We start with a table of 11 films that contain cadmium. Its columns show the mean nearest-neighbour distance, band gap and electron affinity, each calculated with the unnamed plane-wave code at the PBEsol level.

```
crystal,crystal structure,film,mean nearest-neighbour distance (Å),band gap (eV),electron affinity (eV)
SrCaCd4Sb4(010),C2/m,4.7 Å,2.891,1.310,3.3
Mg2Zn2CdS5(11-20),R3m,5.9 Å,2.327,2.558,3.5
Zn2CdTe3(100),I-4m2,11.0 Å,2.633,1.486,3.7
Cd5Te3Se2(100),I-4m2,4.5 Å,2.641,1.746,3.7
ZnCd3HgTe5(010),Cm,6.8 Å,2.703,1.369,3.8
Cd5SeS4(11-20),R3m,4.2 Å,2.456,2.042,3.9
Zn2Cd3Se2S3(11-20),R3m,6.1 Å,2.392,1.795,4.0
ZnCdSe2(11-20),P3m1,12.4 Å,2.463,1.438,4.3
Zn2CdHg3Se3S3(10-10),P31m,12.4 Å,2.407,0.986,4.7
CdGeN2(010),Pna2_1,13.7 Å,1.929,1.018,4.9
CdO(10-10),wurtzite,6.3 Å,2.100,0.616,5.3
```

As a rule, crystals with a larger electron affinity have a smaller mean nearest-neighbour distance, though there are exceptions. Not every pair follows this. The mean nearest-neighbour distance of ZnCdSe2(11-20) (2.463 Å) is larger than that of Mg2Zn2CdS5(11-20) (2.327 Å), even though ZnCdSe2(11-20) has a larger electron affinity, 4.3 eV against 3.5 eV. The mean nearest-neighbour distance ranges from 1.929 Å for CdGeN2(010) up to 2.891 Å for SrCaCd4Sb4(010).